### In-plane Young's modulus and mean nearest-neighbour distance of sheets that contain boron

The values in the table were obtained from PET-OMat-S+D3(BJ) calculations in UPET and cover the in-plane Young's modulus and mean nearest-neighbour distance of 6 sheets that contain boron.

| crystal | in-plane Young's modulus (N/m) | mean nearest-neighbour distance (Å) |
|---|---|---|
| BP | 129 | 1.85 |
| BAs | 114 | 1.95 |
| AlB3P4 | 94 | 1.92 |
| AlBP2 | 80 | 1.97 |
| BSb | 80 | 2.14 |
| Al3BP4 | 67 | 2.06 |

A higher in-plane Young's modulus tended to go with a smaller mean nearest-neighbour distance in this set. Against this tendency, BAs had a higher in-plane Young's modulus than AlB3P4 (114 N/m against 94 N/m) but a mean nearest-neighbour distance that was larger (1.95 Å against 1.92 Å). Of the crystals in the table, BSb had the largest mean nearest-neighbour distance, at 2.14 Å, and BP the smallest mean nearest-neighbour distance, at 1.85 Å.